**The work function and density of states near the Fermi level of films with (10-10) faces as calculated**

The work function and density of states near the Fermi level shown in the table for 10 films with (10-10) faces are not measured but computed, using r2SCAN as implemented in the unnamed plane-wave code. The structures used here were not relaxed with the same method but had been relaxed beforehand with PBEsol.

| crystal | crystal structure | film | work function (eV) | DOS within 0.2 eV of the Fermi level (states/eV per atom) |
|---|---|---|---|---|
| ZnGaAu(10-10) | – | 12 Å, Au at the surface | 4.7 | 0.3 |
| Hf2CO(10-10) | R-3m | 4.7 Å | 3.8 | 0.4 |
| PtTeSe(10-10) | P-3m1 | 17.0 Å | 5.3 | 0.4 |
| ZrHf2C3(10-10) | P-3m1 | 11.3 Å | 3.8 | 0.5 |
| MoN(10-10) | P6_3/mmc | 12.3 Å | 4.8 | 0.5 |
| RhPb(10-10) | – | 11 Å, Pb at the surface | 4.1 | 0.6 |
| Ta2N(10-10) | P-31m | 9.1 Å | 4.1 | 0.6 |
| TiGaNi(10-10) | P-62m | 11.6 Å | 4.3 | 0.8 |
| HfRe2(10-10) | P6_3/mmc | 9.0 Å | 4.0 | 0.8 |
| Os(10-10) | hcp | 14.2 Å | 5.1 | 0.9 |

Of all the crystals in the table, Os(10-10) has the highest density of states near the Fermi level, at 0.9 states/eV per atom, whereas ZnGaAu(10-10) has the lowest density of states near the Fermi level, at 0.3 states/eV per atom. The work function does not appear to follow the density of states near the Fermi level in any clear way for these crystals.